Calculated band gap and volume per atom of 7 crystals that contain oxygen are collected in the table. All values were obtained with PBEsol in SIESTA. Calculations with PBEsol usually underestimate band gaps relative to measurement.

\begin{tabular}{lrrr}
\hline
crystal & structure & band gap (eV) & volume per atom (Å³) \\
\hline
TiPO4 & Cmcm & 0.0 & 10.61 \\
LiTiO2 & P4/mmm & 0.0 & 8.50 \\
Re3MoO12 & Im-3m & 0.0 & 13.33 \\
SnS2O6 & Pa-3 & 1.8 & 14.12 \\
HfTiO4 & I4\_1md & 2.3 & 11.36 \\
Ba3Zr2O7 & I4/mmm & 3.0 & 15.87 \\
Sr2ZrO4 & I4/mmm & 3.1 & 15.30 \\
\hline
\end{tabular}

- A larger band gap is, in most cases, accompanied by a larger volume per atom.
- Compared with Re3MoO12, HfTiO4 has a larger band gap (2.3 eV against 0.0 eV) but a smaller volume per atom (11.36 Å³ against 13.33 Å³), contrary to the trend.
- The 3 crystals that contain titanium have a mean band gap of 0.8 eV, compared with 2.0 eV for the others.